# Crystals that contain gold compared by minimum optical phonon frequency, formation energy and mean nearest-neighbour distance

The table below gathers 8 crystals that contain gold and gives their minimum optical phonon frequency, formation energy and mean nearest-neighbour distance, all calculated with vdW-DF-cx in SIESTA 5.4.2.

```
crystal,min. optical phonon at Γ (cm⁻¹),formation energy (eV/atom),mean nearest-neighbour distance (Å)
LaAuO3 (cubic perovskite),-135.8,-1.5709,2.239
CuAuIBr (Pmm2),-30.4,-0.0988,2.580
CoAuSn8 (C222),48.0,-0.0728,2.721
InAuSe2 (R3m),37.1,-0.1281,2.802
AgAuPd2 (C2/m),83.6,-0.0528,2.808
Au5Sn (R32),53.7,-0.0493,2.912
NaAu2 (cubic Laves),49.7,-0.2729,2.945
LaAu3 (Fm-3m),82.9,-0.6543,3.043
```

In most cases, the crystals with the higher minimum optical phonon frequency are also the ones with the larger mean nearest-neighbour distance. The comparison between AgAuPd2 and NaAu2 breaks the pattern. The minimum optical phonon frequency is 83.6 cm⁻¹ for AgAuPd2 and 49.7 cm⁻¹ for NaAu2, but the mean nearest-neighbour distance of AgAuPd2, 2.808 Å, is smaller than the 2.945 Å found for NaAu2. The highest minimum optical phonon frequency in the table belongs to AgAuPd2, at 83.6 cm⁻¹, while LaAuO3 sits at the other end with -135.8 cm⁻¹. In the table of phonon frequencies, a negative entry is the usual way of writing an imaginary frequency, and its presence tells us that the structure is not stable in this form.